The table below lists the elastic constant C12, lattice parameter a and transverse speed of sound of 16 crystals of space group P3m1 that contain arsenic, all calculated with r2SCAN in the unnamed plane-wave code.

| crystal | C12 (GPa) | a (Å) | transverse speed of sound (km/s) |
|---|---|---|---|
| TaWMoAs3 | 113.45 | 3.364 | 3.140 |
| Al3AsPN | 75.61 | 3.663 | 3.788 |
| Al5GaAs3N3 | 71.25 | 3.555 | 3.607 |
| In3AsPN | 52.76 | 4.003 | 2.286 |
| AlIn3As3N | 52.17 | 4.041 | 2.403 |
| Al3As2P | 49.46 | 3.967 | 3.789 |
| AlGa2AsP2 | 48.97 | 3.912 | 3.635 |
| Al4SbAs2P | 46.88 | 4.053 | 3.394 |
| AlGaBAs3 | 44.72 | 3.807 | 3.453 |
| Al6SbAs5 | 42.80 | 4.073 | 3.331 |
| Al3Ga3SbAs5 | 41.27 | 4.068 | 3.090 |
| Al2BiAs | 38.61 | 4.237 | 2.475 |
| GaIn2As3 | 38.22 | 4.217 | 2.441 |
| In6SbAs5 | 38.07 | 4.373 | 2.181 |
| Ga6Sb3As2P | 37.27 | 4.155 | 2.713 |
| Al2InSbAs2 | 36.40 | 4.209 | 2.705 |

On the whole, the lattice parameter a is smaller where the transverse speed of sound is higher. Al3As2P and TaWMoAs3 go against this trend. Al3As2P has the higher transverse speed of sound of the two (3.789 km/s against 3.140 km/s), yet its lattice parameter a, 3.967 Å, is larger than that of TaWMoAs3, 3.364 Å.